### Density and mean nearest-neighbour distance for a set of crystals that contain niobium

We calculated the density and mean nearest-neighbour distance of 14 crystals that contain niobium with PBEsol, using Quantum ESPRESSO. The results are collected in the table. One column, the mean atomic mass, comes from the formula rather than from the calculations.

| crystal | density (g/cm³) | mean atomic mass (u) | mean nearest-neighbour distance (Å) |
|---|---|---|---|
| NbPO5 (Pnma) | 3.295 | 29.12 | 1.6374 |
| HfTi2NbO8 (Cm) | 5.283 | 41.26 | 1.9023 |
| KLi3Nb4O12 (R3) | 4.550 | 31.18 | 1.9586 |
| Na3LiNb4O12 (R3) | 4.536 | 31.98 | 1.9762 |
| TaNb3VN5 (Cm) | 9.418 | 58.06 | 2.1505 |
| Zr3NbO8 (R-3m) | 6.429 | 41.21 | 2.1667 |
| NaCaNbBiO6 (F-43m) | 5.436 | 46.09 | 2.1726 |
| Nb3SnPb2O9 (P4/mmm) | 8.061 | 63.72 | 2.1802 |
| Nb4CN3 (Pm-3m) | 8.325 | 53.21 | 2.1976 |
| Zr2HfNb2N5 (Immm) | 9.171 | 61.68 | 2.2148 |
| NbSi2 (P6_222) | 5.743 | 49.69 | 2.5706 |
| Li2NbBiSe6 (R-3) | 5.929 | 78.96 | 2.5955 |
| Nb3Pt (Pm-3n) | 11.685 | 118.45 | 2.6384 |
| ScTi6Nb (P-6m2) | 5.043 | 53.13 | 2.8681 |

- The highest density in the table belongs to Nb3Pt, at 11.685 g/cm³. The lowest belongs to NbPO5, at 3.295 g/cm³.
- Crystals with a higher density mostly have a higher mean atomic mass as well.
- The tendency does not hold for Zr3NbO8 and ScTi6Nb. With 6.429 g/cm³ against 5.043 g/cm³, Zr3NbO8 has the higher density, but with 41.21 u against 53.13 u, its mean atomic mass is lower.
- ScTi6Nb is less dense than Zr3NbO8 even though its atoms are heavier. The reason is that they take up more room, with a volume per atom of 17.50 Å³ against 10.65 Å³, and density is the mean atomic mass divided by the volume per atom.
- If we separate the 3 crystals that contain nitrogen from the rest, their mean density is 8.971 g/cm³, against 5.999 g/cm³ for the rest.

Whether each of these crystals can be made is not something these calculations answer. Some of them exist only on paper.